# Table of defect formation energy and maximum gap near the Fermi level: point defects in crystals that contain selenium

Using GPAW at the r2SCAN level, I obtained the defect formation energy and maximum gap near the Fermi level of 11 point defects in crystals that contain selenium, as listed below.

```
crystal      crystal structure                                             defect  defect formation energy (eV)  max. gap near the Fermi level (eV)
Cr4AlCuSe8               F-43m                   C interstitial, cell of 29 atoms                         4.435                                 0.4
Cd3TeSeS                  P3m1         Te vacancy (site 2 of 2), cell of 35 atoms                         2.372                                 0.6
In2Se3                    P6_1  Se-on-In antisite (4-fold site), cell of 30 atoms                         4.525                                 0.6
BaSe3                  P-42_1m                  Se interstitial, cell of 33 atoms                         1.688                                 0.9
GeAsSe                       –                As vacancy, sheet, cell of 23 atoms                         1.965                                 0.9
Zn3Te2Se                  P3m1         Te vacancy (site 3 of 4), cell of 35 atoms                         3.533                                 1.0
Cd6SeS5                     Cm                   S interstitial, cell of 25 atoms                         1.421                                 1.2
Al4TeSeS2                    –   S vacancy (site 2 of 2), sheet, cell of 31 atoms                         3.475                                 1.3
Mg2Cd2TeSe3               Pmm2                   O interstitial, cell of 33 atoms                        -1.135                                 1.6
TaCu3Se4                 P-43m                       Cu vacancy, cell of 31 atoms                         1.056                                 1.8
ZnAlInSe4                  I-4                Al-on-In antisite, cell of 35 atoms                        -0.768                                 2.2
```

In most cases, the crystal with the larger maximum gap near the Fermi level has the lower defect formation energy. I note an exception in the S vacancy in Al4TeSeS2 and the Se interstitial in BaSe3: the S vacancy in Al4TeSeS2 has the larger maximum gap near the Fermi level (1.3 eV, against 0.9 eV for the Se interstitial in BaSe3), while its defect formation energy of 3.475 eV is higher than the 1.688 eV of the Se interstitial in BaSe3. Among these crystals, the defect formation energy of the Se-on-In antisite in In2Se3 is highest, at 4.525 eV, while that of the O interstitial in Mg2Cd2TeSe3 is lowest, at -1.135 eV. All defects here are neutral. Their energies refer to atoms exchanged with the pure elements.